Calculated volume per atom, band gap, refractive index at 589 nm and maximum atomic spin moment across crystals that contain oxygen

Here we compare 8 crystals that contain oxygen by their volume per atom, band gap, refractive index at 589 nm and maximum atomic spin moment. Every value comes from an r2SCAN calculation in VASP.

```
crystal           structure  volume per atom (Å³)  band gap (eV)  refractive index at 589 nm  max. spin moment of an atom (μB)
TiNiO3                  R-3                10.028           2.14                       2.804                              1.64
V2O3                   R-3c                10.057           0.00                       1.797                              1.90
Ti2FeNiO6                R3                10.182           0.23                       2.491                              3.70
GdGaO3     cubic perovskite                11.132           2.83                       2.248                              6.75
NdGaO3     cubic perovskite                11.338           0.00                       2.231                              2.73
PrGaO3     cubic perovskite                11.413           0.00                       2.225                              1.85
GaInCuO4                R3m                11.604           0.00                       1.918                              0.67
Mn3WO6                  R-3                11.853           1.15                       2.296                              4.49
```

Where the refractive index at 589 nm is higher, the band gap tends to be larger too. The trend does not hold for Ti2FeNiO6 and GdGaO3. The refractive index at 589 nm of Ti2FeNiO6 (2.491) exceeds that of GdGaO3 (2.248), while the band gap of Ti2FeNiO6 (0.23 eV) is smaller than the 2.83 eV of GdGaO3. Similar refractive indices at 589 nm do not guarantee similar band gaps. GdGaO3 has 2.248 and 2.83 eV, while PrGaO3 has 2.225 and 0.00 eV. The highest refractive index at 589 nm belongs to TiNiO3 (2.804) and the lowest to V2O3 (1.797).